Results for nitrogen-doped crystals: maximum gap near the Fermi level and distance to the site's neighbours

This table collects the maximum gap near the Fermi level and distance to the site's neighbours of 8 nitrogen-doped crystals. Each value was calculated in the unnamed plane-wave code with r2SCAN.

```
crystal      crystal structure                     defect  max. gap near the Fermi level (eV)  mean distance to neighbours (Å)
BaSrCa2Sb2O               I4mm  N-doped, cell of 35 atoms                               0.990                             2.44
ScZrAgSe4                 Imma  N-doped, cell of 56 atoms                               0.587                             2.14
TiO2                  P4_2/mnm  N-doped, cell of 24 atoms                               1.251                             2.01
Nb2Cu3O8                   P-1  N-doped, cell of 26 atoms                               1.194                             1.99
MgCr2O4               I4_1/amd  N-doped, cell of 28 atoms                               1.674                             1.96
SrTiO3                  I4/mcm  N-doped, cell of 40 atoms                               1.633                             1.96
Na4SeSO8                  F222  N-doped, cell of 28 atoms                               2.489                             1.73
SnP2O7                     P-1  N-doped, cell of 40 atoms                               2.275                             1.61
```

The distance to the site's neighbours and the maximum gap near the Fermi level tend to move in opposite directions: where the distance to the site's neighbours is larger, the maximum gap near the Fermi level is mostly smaller. The trend does not hold for N-doped BaSrCa2Sb2O and N-doped ScZrAgSe4. Although the distance to the site's neighbours of N-doped BaSrCa2Sb2O is larger, at 2.44 Å compared with 2.14 Å, its maximum gap near the Fermi level is larger: 0.990 eV against 0.587 eV. The maximum gap near the Fermi level ranges from 0.587 eV for N-doped ScZrAgSe4 to 2.489 eV for N-doped Na4SeSO8.